**Values of reflectance at 589 nm, onset of strong absorption and band gap for crystals that contain magnesium**

The following 6 crystals that contain magnesium are shown with reflectance at 589 nm, onset of strong absorption and band gap. The calculations used mTASK and were run in VASP 6.6.1. All calculations start from structures relaxed with HSE06.

```
crystal         structure  reflectance at 589 nm (%)  onset of absorption above 10 per μm (eV)  band gap (eV)
Mg2SiSnAs4            I-4                      24.17                                       2.8           2.25
Mg2C3                Pnnm                      15.73                                       4.0           2.77
Mg2InAgS4           I-42m                      11.57                                       4.1           3.47
Mg4GaInAg2S8         Amm2                      11.56                                       4.3           3.71
Mg2GaAgS4           I-42m                      11.52                                       4.6           3.89
MgSe          zinc blende                       8.63                                       6.7           5.73
```

The onset of strong absorption ranges from 2.8 eV for Mg2SiSnAs4 to 6.7 eV for MgSe. The order by reflectance at 589 nm is the order by onset of strong absorption turned around, with no exception.

Calculations of this kind do not show whether all of these crystals can be made. Some exist only on paper.